### Comparing crystals of space group P3m1 by density, bulk modulus, elastic constant C13 and Young's modulus

The table below lists the density, bulk modulus, elastic constant C13 and Young's modulus of 14 crystals of space group P3m1, all calculated with rev-vdW-DF2 in CP2K.

| crystal | density (g/cm³) | bulk modulus (GPa) | C13 (GPa) | Young's modulus (GPa) |
|---|---|---|---|---|
| HfTeSe | 7.589 | 32.9 | 11.49 | 54.27 |
| Ag2PbSbI | 7.155 | 31.5 | 25.32 | 16.16 |
| MoSnTe4 | 6.697 | 27.1 | 22.77 | 23.85 |
| TaPtSnS6 | 6.220 | 46.6 | 19.83 | 73.29 |
| NbMoSe3S | 6.080 | 49.8 | 12.25 | 69.62 |
| InBSbN | 6.048 | 83.1 | 28.80 | 108.40 |
| CdHgS2 | 5.959 | 54.5 | 39.65 | 38.47 |
| MoSeS | 5.921 | 49.2 | 30.64 | 77.74 |
| ZrHfSe2S2 | 5.793 | 39.0 | 10.77 | 65.17 |
| PtSnS4 | 5.738 | 43.4 | 18.70 | 64.58 |
| ZnCd3Te4 | 5.497 | 38.9 | 25.58 | 37.11 |
| ScInN2 | 5.121 | 132.5 | 97.84 | 125.00 |
| Zr2Se3S | 5.070 | 36.1 | 10.07 | 60.66 |
| Ti2Se3S | 4.692 | 41.4 | 15.74 | 46.36 |

The bulk modulus and the Young's modulus move together for most of these crystals, a higher bulk modulus generally coming with a higher Young's modulus. The comparison of CdHgS2 with ZrHfSe2S2 goes against the trend. With 54.5 GPa to 39.0 GPa, CdHgS2 has the higher bulk modulus, but with 38.47 GPa to 65.17 GPa, its Young's modulus is the lower of the two. ScInN2 has the highest bulk modulus in the table, 132.5 GPa, and MoSnTe4 the lowest bulk modulus, 27.1 GPa. Not all of these crystals have necessarily been made, and calculations like these cannot show whether they can be. Some exist only in theory.